## A look at films that contain nickel through their work function, mean nearest-neighbour distance and surface energy

What follows is a table of 6 films that contain nickel. For each, the work function, mean nearest-neighbour distance and surface energy come from calculations with r2SCAN, carried out in VASP 6.6.1.

```
crystal          crystal structure    film  work function (eV)  mean nearest-neighbour distance (Å)  surface energy (J/m²)
NiP2(001)                     C2/c  14.5 Å               5.096                                2.180                   1.84
Ni2PtSi4(11-20)               R-3m   9.2 Å               4.948                                2.284                   1.64
Al3Ni2Ru(100)                 Cmmm   6.1 Å               4.849                                2.473                   2.13
NiCu5(100)                    C2/m   3.8 Å               4.511                                2.428                   1.85
TaNi3(001)                    Pmmn   9.0 Å               4.417                                2.469                   2.78
NiW(110)                    P4/mmm   5.6 Å               4.306                                2.558                   3.14
```

- On the whole, the work function and the surface energy move in opposite directions: where the work function is larger, the surface energy is usually lower.
- One exception is NiP2(001). Its work function of 5.096 eV is larger than the 4.948 eV of Ni2PtSi4(11-20), but its surface energy, at 1.84 J/m², is higher than that of Ni2PtSi4(11-20), at 1.64 J/m².
- Of all the crystals in the table, NiP2(001) has the largest work function, at 5.096 eV, and NiW(110) has the smallest, at 4.306 eV.